### Films with (110) faces that contain platinum and their computed density of states near the Fermi level, surface energy and work function

We computed density of states near the Fermi level, surface energy and work function with PBEsol in Quantum ESPRESSO for 13 films with (110) faces that contain platinum, and the table gives the results.

\begin{tabular}{lrrrrr}
\hline
crystal & crystal structure & film & DOS within 0.2 eV of the Fermi level (states/eV per atom) & surface energy (J/m²) & work function (eV) \\
\hline
NaInPtPb(110) & F-43m & 4.9 Å & 0.404 & 0.31 & 3.115 \\
PtSn4(110) & Ccce & 11.2 Å & 0.450 & 0.76 & 4.180 \\
YZnPt(110) & I4mm & 5.0 Å & 0.755 & 0.96 & 3.281 \\
In2Pt(110) & antifluorite & 11.3 Å & 0.459 & 1.02 & 4.410 \\
AuPt(110) & P4/mmm & 9.9 Å & 0.897 & 1.73 & 5.686 \\
Zr2CuPt(110) & P4/mmm & 7.0 Å & 1.222 & 1.78 & 3.910 \\
FeNi2Pt(110) & Pmmm & 6.3 Å & 0.992 & 2.08 & 5.249 \\
PdPt(110) & P4/mmm & 17.5 Å & 1.838 & 2.12 & 5.503 \\
Al4CoPtRu2(110) & P4/mmm & 6.3 Å & 0.792 & 2.21 & 4.928 \\
Ni2Pt(110) & I4/mmm & 3.7 Å & 1.655 & 2.46 & 5.445 \\
NiPt(110) & P4/mmm & 5.7 Å & 1.682 & 2.48 & 5.428 \\
Fe3CoNiPt(110) & P4mm & 5.6 Å & 0.864 & 2.55 & 4.957 \\
FePt(110) & P4/mmm & 9.5 Å & 0.874 & 2.56 & 5.016 \\
\hline
\end{tabular}

Of all entries, PdPt(110) has the highest density of states near the Fermi level, at 1.838 states/eV per atom, and NaInPtPb(110) the lowest, at 0.404 states/eV per atom. If you compare crystals two at a time, the one with the larger work function mostly also has the higher density of states near the Fermi level. Look at Fe3CoNiPt(110) and Zr2CuPt(110) to see that the rule is not strict: Fe3CoNiPt(110) has a larger work function (4.957 eV against 3.910 eV), but a lower density of states near the Fermi level (0.864 states/eV per atom against 1.222 states/eV per atom). Averaged over the 4 crystals that contain nickel, the density of states near the Fermi level is 1.298 states/eV per atom, compared with 0.855 states/eV per atom for the rest.